For 11 crystals that contain iron, the maximum atomic spin moment, degree of spin polarisation near the Fermi level and density of states near the Fermi level were calculated with r2SCAN+rVV10 in VASP, and the results are collected in the following table. Relaxation of the crystal structures had been carried out with PBE before the present calculations were made.

<table>
<tr><th>crystal</th><th>structure</th><th>max. spin moment of an atom (μB)</th><th>degree of spin polarisation (%)</th><th>DOS within 0.2 eV of the Fermi level (states/eV per atom)</th></tr>
<tr><td>LaTiFe2O6</td><td>P3m1</td><td>3.911</td><td>100</td><td>0.20</td></tr>
<tr><td>FePd3</td><td>Cu3Au type</td><td>3.524</td><td>48</td><td>0.62</td></tr>
<tr><td>FeNi3</td><td>Cu3Au type</td><td>3.192</td><td>58</td><td>0.60</td></tr>
<tr><td>FeCoNi</td><td>Imm2</td><td>2.888</td><td>69</td><td>0.83</td></tr>
<tr><td>FeCo3</td><td>Cu3Au type</td><td>2.876</td><td>58</td><td>0.59</td></tr>
<tr><td>Fe3Co</td><td>Fm-3m</td><td>2.805</td><td>36</td><td>0.40</td></tr>
<tr><td>GaFe6Bi</td><td>P-6m2</td><td>2.746</td><td>38</td><td>0.53</td></tr>
<tr><td>FeGe</td><td>P2_13</td><td>2.100</td><td>38</td><td>0.72</td></tr>
<tr><td>FeCoB2</td><td>Pmn2_1</td><td>1.853</td><td>52</td><td>0.45</td></tr>
<tr><td>YFe2B2</td><td>I4/mmm</td><td>1.077</td><td>43</td><td>0.49</td></tr>
<tr><td>LaTiFe4Si4</td><td>C2/m</td><td>1.001</td><td>37</td><td>0.73</td></tr>
</table>

Of all entries, the degree of spin polarisation near the Fermi level of LaTiFe2O6 is the highest, with 100 %. The degree of spin polarisation near the Fermi level of Fe3Co is the lowest, with 36 %. The maximum atomic spin moment tends to be larger where the degree of spin polarisation near the Fermi level is higher. An exception is provided by YFe2B2 and Fe3Co. The degree of spin polarisation near the Fermi level is higher for YFe2B2, at 43 % compared with 36 %, yet the maximum atomic spin moment of YFe2B2 is smaller, at 1.077 μB compared with 2.805 μB. A similar exception is presented by FeCo3 relative to FePd3. The degree of spin polarisation near the Fermi level of FeCo3 is higher (58 % against 48 %), while its maximum atomic spin moment is smaller, with 2.876 μB compared with 3.524 μB.